### Table of minimum direct gaps for crystals that contain indium

For 9 crystals that contain indium, the minimum direct gaps were calculated with HSE06@PBE using GPAW, and the results are collected below. Lattice parameters and atomic positions were fixed at the values from an r2SCAN relaxation. Unlike the calculated columns, the mean atomic mass comes from the formula. Calculations of this kind do not show whether all of these crystals can be made. Some of them exist only on paper.

| crystal | minimum direct gap (eV) | mean atomic mass (u) |
|---|---|---|
| AlInB2N4 (Pm) | 2.169 | 27.43 |
| InAsO4 (P3_121) | 4.368 | 42.29 |
| AlGaIn2S5O (Cm) | 1.509 | 50.26 |
| KInS2 (R-3m) | 3.003 | 54.51 |
| AlGaIn6N8 (P3m1) | 1.275 | 56.11 |
| In4BP5 (Cm) | 1.312 | 62.50 |
| LiInSe2 (I4/mcm) | 2.122 | 69.93 |
| AlInAs2 (R3m) | 1.213 | 72.91 |
| NaInTe2 (I4/mcm) | 1.492 | 98.25 |

The largest minimum direct gap in the table belongs to InAsO4 (4.368 eV), the smallest minimum direct gap to AlInAs2 (1.213 eV). Across the table, a larger minimum direct gap generally occurs with a lower mean atomic mass. The trend does not hold for LiInSe2 and AlGaIn6N8, among others: LiInSe2 has the larger minimum direct gap of the two (2.122 eV against 1.275 eV) but a higher mean atomic mass (69.93 u against 56.11 u). The minimum direct gap of AlGaIn2S5O (1.509 eV) is close to that of NaInTe2 (1.492 eV), yet their mean atomic mass values differ clearly (50.26 u and 98.25 u). Grouping the crystals by whether they contain aluminium gives a mean minimum direct gap of 1.542 eV for the 4 that do and 2.459 eV for the others.